**Computed work function, mean nearest-neighbour distance and density of states near the Fermi level for films with (001) faces**

Using GPAW with PBE, we computed the work function, mean nearest-neighbour distance and density of states near the Fermi level of 15 films with (001) faces, and the table reports the results.

| crystal | crystal structure | film | work function (eV) | mean nearest-neighbour distance (Å) | DOS within 0.2 eV of the Fermi level (states/eV per atom) |
|---|---|---|---|---|---|
| HfNbC2(001) | – | 9 Å, Hf at the surface | 3.496 | 2.2240 | 0.277 |
| S(001) | Cmmm | 12.9 Å | 4.662 | 2.3721 | 0.466 |
| V2Cl(001) | C222 | 11.5 Å | 4.523 | 2.3911 | 1.704 |
| Ta2VSi6(001) | C222 | 13.0 Å | 4.043 | 2.5467 | 0.734 |
| Cu2As(001) | P4/nmm | 11.9 Å | 4.843 | 2.5483 | 0.427 |
| Cu2Ru(001) | I4/mmm | 11.6 Å | 4.711 | 2.5638 | 0.959 |
| Ge5Pb(001) | C2/m | 9.8 Å | 4.547 | 2.5672 | 0.340 |
| ScP(001) | – | 11 Å, Sc at the surface | 4.334 | 2.6169 | 0.134 |
| Mo(001) | bcc | 11.1 Å | 3.889 | 2.6755 | 0.997 |
| Pd(001) | fcc | 3.9 Å | 5.064 | 2.7406 | 2.164 |
| Ti(001) | fcc | 8.2 Å | 3.980 | 2.7611 | 1.678 |
| MgZn(001) | C2/m | 13.8 Å | 3.692 | 2.7724 | 0.359 |
| Li(001) | fcc | 12.9 Å | 3.179 | 3.0474 | 0.507 |
| Cd(001) | – | 11 Å, Cd at the surface | 4.161 | 3.1762 | 0.441 |
| In(001) | – | 12 Å, In at the surface | 3.779 | 3.2555 | 0.540 |

For these crystals, knowing the density of states near the Fermi level says little about the work function. The density of states near the Fermi level ranges from 0.134 states/eV per atom for ScP(001) to 2.164 states/eV per atom for Pd(001).